The rows hold 7 films that contain palladium. Their surface energy, mean nearest-neighbour distance, work function and density of states near the Fermi level are calculated values, obtained with PBEsol in Quantum ESPRESSO.

| crystal | crystal structure | film | surface energy (J/m²) | mean nearest-neighbour distance (Å) | work function (eV) | DOS within 0.2 eV of the Fermi level (states/eV per atom) |
|---|---|---|---|---|---|---|
| PdF2(100) | P4_2/mnm | 7.2 Å | 0.488 | 2.097 | 6.6 | 0.79 |
| CaPd2As2(100) | I4/mmm | 6.4 Å | 0.944 | 2.572 | 4.1 | 0.39 |
| CrPdSb2(10-10) | P-3m1 | 14.1 Å | 0.902 | 2.697 | 4.8 | 0.57 |
| PdS(11-20) | NiAs type | 5.4 Å | 0.625 | 2.395 | 5.2 | 0.59 |
| TiPdGe(10-10) | P-62m | 13.2 Å | 1.836 | 2.534 | 4.4 | 0.54 |
| Li2InPd(110) | F-43m | 8.9 Å | 0.987 | 2.661 | 4.0 | 0.48 |
| InPd3(100) | I4/mmm | 8.2 Å | 1.634 | 2.727 | 4.7 | 0.57 |

Sort the rows by density of states near the Fermi level, and the work function mostly rises along with it. One exception is Li2InPd(110). Its density of states near the Fermi level is higher than that of CaPd2As2(100), 0.48 states/eV per atom against 0.39 states/eV per atom. Yet its work function is smaller, 4.0 eV against 4.1 eV. No crystal in the table exceeds PdF2(100) in density of states near the Fermi level, at 0.79 states/eV per atom. None falls below CaPd2As2(100), at 0.39 states/eV per atom.